The values of change in volume per atom, distance to the site's neighbours and substitution energy in the table come from PBEsol calculations in VASP on 12 calcium-doped crystals.

\begin{tabular}{lrrrrr}
\hline
crystal & crystal structure & defect & change in volume (\%) & mean distance to neighbours (Å) & substitution energy (eV) \\
\hline
GaN & wurtzite & Ca-doped, cell of 36 atoms & 2.661 & 2.2308 & 1.9 \\
InGaZnO4 & R3m & Ca-doped, cell of 28 atoms & 1.034 & 2.3189 & -1.0 \\
YSb & zinc blende & Ca-doped, cell of 32 atoms & 0.589 & 3.1084 & 0.9 \\
Sr2ZrHfO6 & I4/m & Ca-doped, cell of 30 atoms & -0.909 & 2.6688 & 0.3 \\
SrHfC3N6 & R3 & Ca-doped, cell of 44 atoms & -1.437 & 2.4870 & 0.1 \\
BaTiO3 & P4mm & Ca-doped, cell of 40 atoms & -0.929 & 2.7919 & 0.3 \\
NaIO4 & I4\_1/a & Ca-doped, cell of 24 atoms & -1.470 & 2.4622 & -3.3 \\
Cs2NaLaCl6 & Fm-3m & Ca-doped, cell of 40 atoms & 0.101 & 2.6766 & 0.4 \\
NaInF4 & R-3m & Ca-doped, cell of 24 atoms & 0.895 & 2.3208 & -1.1 \\
BaSrPt2As2 & P-3m1 & Ca-doped, cell of 24 atoms & -1.847 & 3.3636 & 0.2 \\
LiNbO3 & R3c & Ca-doped, cell of 40 atoms & 3.245 & 2.2703 & 7.9 \\
BaMg2 & P6\_3/mmc & Ca-doped, cell of 36 atoms & -1.206 & 3.7954 & 0.1 \\
\hline
\end{tabular}

The distance to the site's neighbours reaches its maximum for Ca-doped BaMg2 (3.7954 Å) and its minimum for Ca-doped GaN (2.2308 Å). Crystals with a larger distance to the site's neighbours mostly have a smaller change in volume per atom. One exception involves Ca-doped YSb and Ca-doped NaIO4. The distance to the site's neighbours of Ca-doped YSb is larger (3.1084 Å against 2.4622 Å), but its change in volume per atom is larger (0.589 % against -1.470 %). The 3 crystals that contain barium have a mean distance to the site's neighbours of 3.3170 Å, the others one of 2.5049 Å.